Below are the lattice parameter a and formation energy of 21 crystals with the Heusler structure. They were calculated with MACE, using MACE-MPA-0.

```
crystal,a (Å),formation energy (eV/atom)
NiAg2Sn,6.5079,0.159
Ni2RuSn,6.0583,0.091
FeCoNi2,5.6729,0.089
NiAu2Sn,6.5193,0.058
NiCu2Sn,6.0613,0.036
Co2NiGe,5.6552,-0.090
MnInNi2,6.0771,-0.110
TaCo2Sn,6.1154,-0.143
BeFeCo2,5.4919,-0.163
MnNi2Sn,6.0666,-0.195
AlCo2Mo,5.8475,-0.209
AlNiCu2,5.7825,-0.226
ScZn2Ru,6.2635,-0.259
TiMnCo2,5.8641,-0.285
Ga2AuPd,6.4085,-0.293
BeOs2Si,5.7444,-0.304
FeCo2Si,5.6152,-0.352
Al2FeCo,5.7052,-0.470
LiGa2Pd,6.1816,-0.532
VMn2Si,5.6838,-0.554
YInAu2,7.0209,-0.715
```

No clear relation between lattice parameter a and formation energy was seen in this table. For NiCu2Sn 0.036 eV/atom, NiAg2Sn 0.159 eV/atom, NiAu2Sn 0.058 eV/atom, in which one element moved down its group, the formation energy did not follow a single direction.